Results for crystals of two elements: maximum zone-centre phonon frequency without LO shift, mean nearest-neighbour distance and Fermi velocity

For 11 crystals of two elements, the maximum zone-centre phonon frequency without LO shift, mean nearest-neighbour distance and Fermi velocity were calculated in VASP at the PBEsol level and are listed in the table.

```
crystal	max. phonon at Γ, no LO shift (cm⁻¹)	mean nearest-neighbour distance (Å)	mean Fermi velocity (×10⁵ m/s)
NiAu3 (Cu3Au type)	177	2.792	4.97
InPb2 (I4/mmm)	84	3.322	11.89
YH2 (fluorite)	1120	2.230	6.32
Na3Hg (Fm-3m)	144	3.285	8.04
MnPb (CsCl type)	124	2.994	3.61
HfRh (CsCl type)	148	2.793	5.70
CoSi2 (fluorite)	345	2.301	7.57
Cu2Mo (P6/mmm)	258	2.443	2.95
MnO (rock salt)	355	2.171	4.39
MnGa (P4/mmm)	273	2.602	5.17
ZrIn (CsCl type)	173	3.035	3.19
```

There is a general tendency for the maximum zone-centre phonon frequency without LO shift to be lower in crystals where the mean nearest-neighbour distance is larger. An exception appears with YH2, whose mean nearest-neighbour distance of 2.230 Å exceeds that of MnO (2.171 Å). Its maximum zone-centre phonon frequency without LO shift, 1120 cm⁻¹, is nevertheless higher than that of MnO, 355 cm⁻¹.